## A table of distance to the site's neighbours, change in volume per atom and maximum atomic spin moment for point defects in crystals that contain oxygen

Here are 10 point defects in crystals that contain oxygen, each with its distance to the site's neighbours, change in volume per atom and maximum atomic spin moment as calculated with PBEsol in VASP.

| crystal | crystal structure | defect | mean distance to neighbours (Å) | change in volume (%) | max. spin moment of an atom (μB) |
|---|---|---|---|---|---|
| BaCoO3 | P6_3/mmc | 25% Sr | 2.8412 | -2.1 | 0.778 |
| Zr2HfTiO8 | P-42m | La-doped, cell of 24 atoms | 2.4468 | 7.0 | 0.108 |
| VO | rock salt | Sn-doped, cell of 32 atoms | 2.3312 | 5.3 | 1.991 |
| AlGaO3 | R-3 | Pb-doped, cell of 40 atoms | 2.2682 | 3.6 | 0.246 |
| CdSnO3 | R32 | 8.33% N | 2.1703 | 0.5 | 0.428 |
| MgZnO2 | P3m1 | 12.5% Cu | 1.9834 | -0.2 | 0.567 |
| SiO2 | C2/c | Sb-doped, cell of 24 atoms | 1.9831 | 7.1 | 0.243 |
| CoNiO2 | R-3m | Cu-doped, cell of 28 atoms | 1.9732 | 1.6 | 0.490 |
| IrO2 | P4_2/mnm | Cr-doped, cell of 24 atoms | 1.9270 | -1.3 | 2.079 |
| WMoO6 | P4mm | 16.7% N | 1.8026 | 1.4 | 0.422 |

Where the change in volume per atom is larger, the maximum atomic spin moment is usually smaller. Sn-doped VO and CdSnO3 with 8.33% N run the other way. The change in volume per atom of Sn-doped VO, at 5.3 %, is larger than the 0.5 % of CdSnO3 with 8.33% N, yet the maximum atomic spin moment of Sn-doped VO is larger, at 1.991 μB against 0.428 μB. By maximum atomic spin moment, Cr-doped IrO2 comes out on top with 2.079 μB and La-doped Zr2HfTiO8 at the bottom with 0.108 μB.